Point defects in crystals that contain sulfur: distance to the site's neighbours, change in volume per atom and maximum gap near the Fermi level

For 10 point defects in crystals that contain sulfur, the distance to the site's neighbours, change in volume per atom and maximum gap near the Fermi level were calculated with HSE06+D3(BJ) using the unnamed code, and the results are collected in the table below.

\begin{tabular}{lrrrrr}
\hline
crystal & crystal structure & defect & mean distance to neighbours (Å) & change in volume (\%) & max. gap near the Fermi level (eV) \\
\hline
TiS2 & CdI2 type & 12.5\% Br & 2.5938 & 1.085 & 0.43 \\
HfS3 & P2\_1/m & Si-doped, cell of 32 atoms & 2.7521 & 0.514 & 0.69 \\
Hf2PtS6 & P-3m1 & I-doped, cell of 36 atoms & 2.8880 & 1.733 & 0.89 \\
NbS3 & P-1 & Ta-doped, cell of 32 atoms & 2.5177 & -0.081 & 0.96 \\
Zn2In2S5 & R3m & Cd-doped, cell of 36 atoms & 2.4902 & 1.062 & 1.21 \\
SnS2 & P6\_3mc & Te-doped, cell of 54 atoms & 2.6273 & 0.444 & 1.47 \\
HfS2 & CdI2 type & Se-doped, cell of 27 atoms & 2.6472 & 0.763 & 1.51 \\
S & P3\_221 & Co-doped, cell of 27 atoms & 2.2385 & -1.993 & 1.90 \\
GeS2 & P4\_2/nmc & Se-doped, cell of 24 atoms & 2.3399 & 0.906 & 1.99 \\
SiS2 & P2\_1/c & Sn-doped, cell of 36 atoms & 2.3825 & 1.999 & 3.77 \\
\hline
\end{tabular}

As a rule, though not without exceptions, the crystals with a larger maximum gap near the Fermi level are those with a smaller distance to the site's neighbours. One departure from the trend involves Se-doped HfS2 and Ta-doped NbS3. The maximum gap near the Fermi level is 1.51 eV for Se-doped HfS2 and 0.96 eV for Ta-doped NbS3, whereas the distance to the site's neighbours is 2.6472 Å and 2.5177 Å respectively, so the distance to the site's neighbours of Se-doped HfS2 is larger despite its larger maximum gap near the Fermi level. The largest maximum gap near the Fermi level in the table belongs to Sn-doped SiS2 (3.77 eV). The smallest maximum gap near the Fermi level belongs to TiS2 with 12.5% Br (0.43 eV).